### Crystals of space group P1: band gap, formation energy, mean nearest-neighbour distance and density

The table lists the band gap, formation energy, mean nearest-neighbour distance and density of 15 crystals of space group P1, all calculated with PBE in SIESTA.

```
crystal        band gap (eV)  formation energy (eV/atom)  mean nearest-neighbour distance (Å)  density (g/cm³)
Na4MgZnSi2O8           3.464                      -2.363                               1.8618             2.90
SiGeSnO6               2.576                      -1.759                               1.7313             3.96
Mg4SiGe2SnN8           2.313                      -0.735                               1.9203             4.15
Zn4AsPH2O10            2.719                      -1.562                               1.5885             4.28
Mg3CdSi2Ge2N8          2.262                      -0.840                               1.8878             4.31
CaMgGe4O10             2.042                      -1.976                               1.8651             4.63
MgSiGeSnN4             1.503                      -0.466                               1.9187             4.72
Zn3Cd2HgS6             1.298                      -0.689                               2.4236             4.82
MgSi2Ge2Sn3N8          1.091                      -0.323                               1.9157             5.35
Mg4Hf2SiSnN8           2.252                      -1.146                               1.9880             5.46
AlIn5SbAs3N2           0.000                      -0.105                               2.3348             5.48
BaSr3In4O10            1.022                      -2.233                               2.2118             5.65
Co2Ni2Si3Ge            0.000                      -0.414                               2.3028             6.53
HfTiW2O8               0.000                      -2.461                               2.0323             9.28
PdPt3Bi3Sb5            0.000                      -0.285                               2.7465            10.68
```

If we take the 3 crystals that contain zinc, their band gap averages 2.494 eV. The rest average 1.255 eV. The band gap and the density mostly move in opposite directions in this table. Mg4Hf2SiSnN8 and MgSiGeSnN4 break the tendency. The band gap is larger for Mg4Hf2SiSnN8 (2.252 eV, against 1.503 eV), while the density is higher for Mg4Hf2SiSnN8 (5.46 g/cm³, against 4.72 g/cm³).